## Point defects in crystals that contain oxygen: calculated maximum atomic spin moment and gap between filled and empty levels

The maximum atomic spin moment and gap between filled and empty levels of 7 point defects in crystals that contain oxygen are listed below. They were computed with the unnamed code, using HISS. The crystal structures had been relaxed with HSE06 before these calculations.

| crystal | crystal structure | defect | max. spin moment of an atom (μB) | gap between filled and empty levels (eV) |
|---|---|---|---|---|
| Ca2SnO4 | Pbam | V-doped, cell of 28 atoms | 0.86 | 4.82 |
| NbAlO4 | C2/m | Cd-doped, cell of 36 atoms | 0.75 | 2.67 |
| Si2N2O | Cmc2_1 | far pair of Nb dopants, cell of 40 atoms | 0.50 | 2.77 |
| TiO2 | I4_1/amd | As-doped, cell of 30 atoms | 0.46 | 2.07 |
| BaSc2Se4O12 | P-1 | Bi-doped, cell of 38 atoms | 0.42 | 1.72 |
| AlCuO2 | P6_3/mmc | Se-doped, cell of 32 atoms | 0.37 | 1.73 |
| CaAl2O4 | P2_1/m | Hg-doped, cell of 56 atoms | 0.31 | 2.52 |

The gap between filled and empty levels is largest for V-doped Ca2SnO4, with 4.82 eV. It is smallest for Bi-doped BaSc2Se4O12, with 1.72 eV. In most cases, a larger maximum atomic spin moment goes with a larger gap between filled and empty levels. Compare Bi-doped BaSc2Se4O12 with Hg-doped CaAl2O4. The maximum atomic spin moment is larger for Bi-doped BaSc2Se4O12 (0.42 μB) than for Hg-doped CaAl2O4 (0.31 μB). Still, the gap between filled and empty levels of Bi-doped BaSc2Se4O12 is smaller, at 1.72 eV against 2.52 eV.